The following table gives calculated values of work function and density of states near the Fermi level for 10 films with (001) faces. All values were obtained with PBEsol in VASP. The crystal structures had been relaxed beforehand with PBE.

| crystal | crystal structure | film | work function (eV) | DOS within 0.2 eV of the Fermi level (states/eV per atom) |
|---|---|---|---|---|
| Pd2Pt(001) | I4/mmm | 11.9 Å | 5.181 | 2.07 |
| Co2MoB4(001) | Immm | 18.6 Å | 5.113 | 0.36 |
| PdSe2(001) | Pa-3 | 12.5 Å | 5.003 | 0.45 |
| NiSi(001) | P2_13 | 4.5 Å | 4.816 | 0.41 |
| WMo(001) | Imma | 18.0 Å | 4.789 | 0.64 |
| PtSi(001) | Pnma | 6.0 Å | 4.753 | 0.54 |
| TaAl12(001) | Im-3 | 11.5 Å | 4.185 | 0.43 |
| NiBi2(001) | C2/m | 10.9 Å | 4.077 | 0.52 |
| ZrTe(001) | Pnma | 10.5 Å | 3.856 | 0.92 |
| NbC(001) | rock salt | 13.5 Å | 3.776 | 0.35 |

No clear relation between the density of states near the Fermi level and the work function is evident in this table. At the extremes of the table are Pd2Pt(001), whose work function of 5.181 eV is the largest work function listed, and NbC(001), whose work function of 3.776 eV is the smallest work function.